# Calculated values of band gaps for crystals that contain fluorine

This table collects calculated values of band gaps for 13 crystals that contain fluorine. The calculations used HSEsol as implemented in VASP. Before these calculations, the structures were relaxed with PBEsol. Unlike the other columns, the mean atomic mass requires no calculation beyond the formula.

| crystal | mean atomic mass (u) | band gap (eV) |
|---|---|---|
| CsTlF2 (P4/mmm) | 93.82 | 4.0 |
| PbClF (P4/nmm) | 87.22 | 4.4 |
| PbF2 (P2_12_12_1) | 81.73 | 5.4 |
| PbF2 (fluorite) | 81.73 | 5.6 |
| BaBrF (P4/nmm) | 78.74 | 5.9 |
| CsAgF2 (P4/mmm) | 69.69 | 3.3 |
| CsKF2 (P4/mmm) | 52.50 | 6.9 |
| CdF2 (fluorite) | 50.14 | 5.0 |
| SrF2 (fluorite) | 41.87 | 9.0 |
| ScInF6 (R-3) | 34.22 | 8.2 |
| NiF2 (rutile) | 32.23 | 5.7 |
| CaF2 (Pnma) | 26.02 | 9.9 |
| MgF2 (rutile) | 20.77 | 9.3 |

Crystals with a higher mean atomic mass tend to have a smaller band gap. The tendency does not hold for BaBrF and CdF2. Although the mean atomic mass is higher for BaBrF, at 78.74 u compared with 50.14 u, its band gap of 5.9 eV is larger than the 5.0 eV of CdF2.

The tendency also fails for PbF2 (P2_12_12_1) and CsAgF2. The mean atomic mass is higher for PbF2 (P2_12_12_1) (81.73 u) than for CsAgF2 (69.69 u). The band gap, by contrast, is larger for PbF2 (P2_12_12_1) (5.4 eV) than for CsAgF2 (3.3 eV). Among these crystals, CaF2 reaches the largest band gap. The crystal with the smallest band gap is CsAgF2. For the 3 crystals that contain caesium, the mean band gap is 4.7 eV. It is 6.8 eV for all other crystals.